**A table of crystals of space group R3 with their Debye temperature, elastic constant C13 and longitudinal speed of sound**

Calculations with SevenNet-l3i5 in SevenNet 0.13.0 give the Debye temperature, elastic constant C13 and longitudinal speed of sound for the 9 crystals of space group R3 in the table below.

| crystal | elastic Debye temperature (K) | C13 (GPa) | longitudinal speed of sound (km/s) |
|---|---|---|---|
| Al2Hg3S6 | 193.4 | 24 | 3.314 |
| Al2Cu3S6 | 283.7 | 32 | 4.551 |
| ScAlGaInSe6 | 215.6 | 41 | 4.039 |
| ScAlGaInS6 | 342.4 | 55 | 5.718 |
| AlBi3O6 | 182.6 | 62 | 3.631 |
| Sc3Al4GaO12 | 741.5 | 106 | 8.727 |
| ScAlGaInO6 | 587.5 | 114 | 7.402 |
| ScAl5N6 | 791.9 | 115 | 9.658 |
| Ti3AlO6 | 583.2 | 151 | 8.051 |

On the whole, the longitudinal speed of sound is higher where the elastic constant C13 is higher, although this is a tendency and not a strict rule. AlBi3O6 and Al2Cu3S6 go against the tendency. Although the elastic constant C13 of AlBi3O6 is higher (62 GPa versus 32 GPa), its longitudinal speed of sound is lower than that of Al2Cu3S6 (3.631 km/s versus 4.551 km/s). If we take the 3 crystals that contain sulfur, their elastic constant C13 averages 37 GPa. For the rest of the table the average is 98 GPa. The elastic constant C13 ranges from 24 GPa for Al2Hg3S6 up to 151 GPa for Ti3AlO6. Consider the series ScAlGaInO6 114 GPa, ScAlGaInS6 55 GPa, ScAlGaInSe6 41 GPa. Here one element is replaced by the next one down its group, and each time the elastic constant C13 decreases.